For 7 crystals of three elements, the band gap, formation energy and effective hole mass were obtained from r2SCAN calculations carried out with VASP, and the results are collected in the following table.

| crystal | structure | band gap (eV) | formation energy (eV/atom) | hole mass (mₑ) |
|---|---|---|---|---|
| NbAlO4 | Pbcn | 3.2 | -3.14 | 1.5 |
| LiAlSe2 | Pna2_1 | 3.8 | -1.28 | 0.8 |
| Mg4TeSe3 | P3m1 | 2.3 | -1.35 | 0.5 |
| ZrSi7C8 | P3m1 | 0.9 | -0.26 | 0.3 |
| AlGa2P3 | P6_3mc | 1.7 | -0.59 | 0.3 |
| WPb3O6 | Fm-3m | 0.6 | -1.52 | 0.3 |
| MgHg2Te3 | I-4m2 | 0.5 | -0.47 | 0.1 |

Of all the entries, LiAlSe2 shows the largest band gap (3.8 eV) and MgHg2Te3 the smallest (0.5 eV). As a rule, those crystals whose band gap is larger also have an effective hole mass that is larger. An exception is LiAlSe2 compared with NbAlO4. Its band gap is larger: 3.8 eV versus 3.2 eV. Its effective hole mass is smaller: 0.8 mₑ versus 1.5 mₑ. For the 3 crystals that contain aluminium, the band gap averages 2.9 eV. The other crystals have a mean value of 1.1 eV.